### Computed minimum direct gap and energy above the bulk: sheets that contain phosphorus

r2SCAN+D3(BJ) calculations in the unnamed code give the minimum direct gap and energy above the bulk shown below for 7 sheets that contain phosphorus.

| crystal | form | minimum direct gap (eV) | energy above the bulk (J/m²) |
|---|---|---|---|
| TiPBr | single layer | 1.610 | 0.38 |
| Cu2WP2Cl2 | single layer | 0.936 | 0.36 |
| Ge3As2P | single layer | 1.967 | 0.34 |
| ZrTiP2Cl2 | single layer | 1.933 | 0.33 |
| MgPSe3 | 2 layers | 2.472 | 0.29 |
| AgBiP2Se6 | single layer | 1.875 | 0.29 |
| Sn2AsPCl2 | single layer | 1.976 | 0.24 |

Of all entries, TiPBr has the highest energy above the bulk, at 0.38 J/m², and Sn2AsPCl2 the lowest, at 0.24 J/m². Where the minimum direct gap is larger, the energy above the bulk is usually lower.

An exception: Ge3As2P has the larger minimum direct gap (1.967 eV against 1.875 eV for AgBiP2Se6) but a higher energy above the bulk (0.34 J/m² against 0.29 J/m²). The minimum direct gap of Ge3As2P (1.967 eV) is close to that of Sn2AsPCl2 (1.976 eV), while the energies above the bulk differ clearly (0.34 J/m² and 0.24 J/m²).